GPAW calculations at the PBE level gave the surface energy and ionisation energy of 12 films with (100) faces shown in the table.

| crystal | crystal structure | film | surface energy (J/m²) | ionisation energy (eV) |
|---|---|---|---|---|
| ZnGeN2(100) | Pna2_1 | 13.8 Å | 1.57 | 5.452 |
| In2SeS2(100) | C2 | 19.8 Å | 0.27 | 5.931 |
| CaLaAlO4(100) | I4mm | 7.5 Å | 1.11 | 4.843 |
| ZrTiO4(100) | Pmn2_1 | 7.9 Å | 0.42 | 7.333 |
| NbVO5(100) | Pmn2_1 | 9.3 Å | 0.56 | 6.748 |
| In2AsP(100) | Pmn2_1 | 8.6 Å | 0.50 | 5.069 |
| YTaO4(100) | P2_1 | 10.3 Å | 1.04 | 6.740 |
| TiO2(100) | I4_1/amd | 7.6 Å | 0.51 | 7.187 |
| Na5SrCaP3(100) | I-4m2 | 9.9 Å | 0.38 | 2.389 |
| ZnSnO3(100) | C2/m | 10.4 Å | 0.89 | 6.749 |
| BaLi2Si(100) | Pmmn | 4.7 Å | 0.48 | 2.421 |
| ZrO2(100) | P4_2/nmc | 3.6 Å | 0.76 | 6.238 |

The values show no clear connection between ionisation energy and surface energy. The surface energy ranges from 0.27 J/m² for In2SeS2(100) to 1.57 J/m² for ZnGeN2(100).